# Table of surface energy and mean nearest-neighbour distance for films with (110) faces

The table covers 15 films with (110) faces. Their surface energy and mean nearest-neighbour distance were obtained from calculations with PET-OMAD-S in UPET.

```
crystal       crystal structure    film  surface energy (J/m²)  mean nearest-neighbour distance (Å)
BaCl2(110)             fluorite  12.9 Å                    0.3                                3.075
VGaS4(110)                 Cmcm  11.3 Å                    0.8                                2.151
RuGe(110)             CsCl type   6.4 Å                    1.4                                2.543
LiSc2Pt(110)            Heusler   4.6 Å                    1.2                                2.665
WMoSi4(110)                Cmme   7.9 Å                    2.7                                2.448
Zr2CuOs(110)             P4/mmm   6.9 Å                    1.7                                2.718
VWSi4(110)                 C2/m   5.9 Å                    2.4                                2.483
MoGe2(110)               I4/mmm   4.7 Å                    1.6                                2.582
CuAu2Sn(110)               P4mm   7.5 Å                    0.6                                2.679
TaTe4(110)               P4/mcc  18.4 Å                    0.2                                2.856
WSi2(110)                I4/mmm   4.6 Å                    2.3                                2.524
TiAl(110)                P4/mmm  14.0 Å                    1.8                                2.776
HfC(110)            zinc blende   3.5 Å                    2.0                                2.054
LiBi(110)                P4/mmm   9.4 Å                    0.5                                3.020
LiGe(110)                I4_1/a   7.0 Å                    0.5                                2.609
```

The surface energy ranges from 0.2 J/m² for TaTe4(110) to 2.7 J/m² for WMoSi4(110). Crystals with a larger mean nearest-neighbour distance tend to have a lower surface energy. TiAl(110) and VGaS4(110) do not follow this: TiAl(110) has the larger mean nearest-neighbour distance (2.776 Å against 2.151 Å), but its surface energy is higher (1.8 J/m² against 0.8 J/m²). Of the entries, 3 contain silicon. Their mean surface energy is 2.5 J/m², compared with 1.1 J/m² for the remainder. With almost equal mean nearest-neighbour distances, 2.582 Å and 2.609 Å, MoGe2(110) and LiGe(110) still differ clearly in surface energy: 1.6 J/m² against 0.5 J/m².